# A table of maximum zone-centre phonon frequency without LO shift, Poisson's ratio and shear modulus for crystals that contain boron

We calculated the maximum zone-centre phonon frequency without LO shift, Poisson's ratio and shear modulus of 9 crystals that contain boron using SevenNet-l3i5+D3(BJ) as implemented in SevenNet 0.13.0. The table below collects the values.

| crystal | max. phonon at Γ, no LO shift (cm⁻¹) | Poisson's ratio | shear modulus (GPa) |
|---|---|---|---|
| InBN2 (P-4m2) | 845 | 0.29 | 99 |
| AlB5As6 (P-6m2) | 762 | 0.30 | 22 |
| AlCu2BSe4 (I-4) | 560 | 0.34 | 25 |
| NaCaBO3 (C2/c) | 1221 | 0.32 | 28 |
| GaCu2BSe4 (I-4) | 548 | 0.34 | 24 |
| InCu2BSe4 (I-4) | 555 | 0.36 | 21 |
| GaIn4BN6 (P3) | 832 | 0.32 | 62 |
| B5SbAs2P2 (Imm2) | 715 | 0.28 | 72 |
| BaGaBH2O3 (P6_3/m) | 1572 | 0.35 | 24 |

The Poisson's ratio ranged from 0.28 for B5SbAs2P2 to 0.36 for InCu2BSe4. Broadly, the crystals with the higher shear moduli were those with the lower Poisson's ratios. The tendency did not hold for AlCu2BSe4 and AlB5As6. Although AlCu2BSe4 had the higher shear modulus, 25 GPa against 22 GPa, its Poisson's ratio was higher (0.34 against 0.30). The mean Poisson's ratio was 0.35 for the 3 crystals that contain selenium and 0.31 for the remainder.